**Comparing gap between filled and empty levels and change in volume per atom across point defects in crystals that contain oxygen**

For this part of the report we calculated the gap between filled and empty levels and change in volume per atom of 7 point defects in crystals that contain oxygen using HISS in the unnamed plane-wave code, and the results are collected in the table.

| crystal | crystal structure | defect | gap between filled and empty levels (eV) | change in volume (%) |
|---|---|---|---|---|
| YAlO3 | Pnma | Zn-doped, cell of 40 atoms | 1.327 | 1.607 |
| Y2O3 | Ia-3 | Si-doped, cell of 40 atoms | 2.666 | 2.295 |
| CaWO4 | I4_1/a | Ba-doped, cell of 24 atoms | 6.830 | 7.394 |
| YTaO4 | C2/c | 25% Mo | 3.006 | -0.257 |
| Li2O | Pnma | 25% P | 0.000 | 26.606 |
| In2Si2O7 | C2/m | As-doped, cell of 44 atoms | 2.601 | 3.630 |
| Mg3Nb6O11 | P-3m1 | Ta-doped, cell of 40 atoms | 1.593 | 0.051 |

The gap between filled and empty levels ranges from 0.000 eV for Li2O with 25% P up to 6.830 eV for Ba-doped CaWO4. The change in volume per atom and the gap between filled and empty levels do not seem to be connected in any clear way here.